For 14 crystals of space group R-3m, the density of states near the Fermi level and Fermi velocity given here were computed with vdW-DF-C09, using SIESTA. The crystal structures used here had been relaxed beforehand with PBEsol. No calculation lies behind the mean atomic mass, which is determined by the composition given in the formula.

| crystal | mean atomic mass (u) | DOS within 0.2 eV of the Fermi level (states/eV per atom) | mean Fermi velocity (×10⁵ m/s) |
|---|---|---|---|
| W3Mo | 162 | 0.5 | 7.8 |
| TaWC2 | 97 | 0.4 | 7.5 |
| NbWC2 | 75 | 0.4 | 7.0 |
| ReW3 | 184 | 0.7 | 6.7 |
| TiWC2 | 64 | 0.3 | 6.0 |
| ZrWC2 | 75 | 0.3 | 6.0 |
| VWC2 | 65 | 0.5 | 5.7 |
| RuRe | 144 | 1.0 | 5.7 |
| FeW3 | 152 | 0.8 | 4.6 |
| MnW3 | 152 | 0.8 | 4.6 |
| FePd | 81 | 0.8 | 3.9 |
| NiCu | 61 | 0.9 | 3.5 |
| CoCu | 61 | 1.0 | 3.3 |
| LiCdO2 | 38 | 1.1 | 2.0 |

There is a broad tendency for the Fermi velocity to move opposite to the density of states near the Fermi level, so that a higher density of states near the Fermi level mostly comes with a lower Fermi velocity. Compare W3Mo with TiWC2. The former has the higher density of states near the Fermi level, 0.5 states/eV per atom against 0.3 states/eV per atom, but its Fermi velocity is higher, 7.8 ×10⁵ m/s against 6.0 ×10⁵ m/s. The same pattern is broken again by RuRe and FePd. Here RuRe shows the higher density of states near the Fermi level (1.0 states/eV per atom, while FePd has 0.8 states/eV per atom), and still the Fermi velocity of RuRe, 5.7 ×10⁵ m/s, is higher than the 3.9 ×10⁵ m/s of FePd. Replacing one element by the next one down its group raises the Fermi velocity at every step: VWC2 5.7 ×10⁵ m/s, NbWC2 7.0 ×10⁵ m/s, TaWC2 7.5 ×10⁵ m/s. The Fermi velocity ranges from 2.0 ×10⁵ m/s for LiCdO2 to 7.8 ×10⁵ m/s for W3Mo.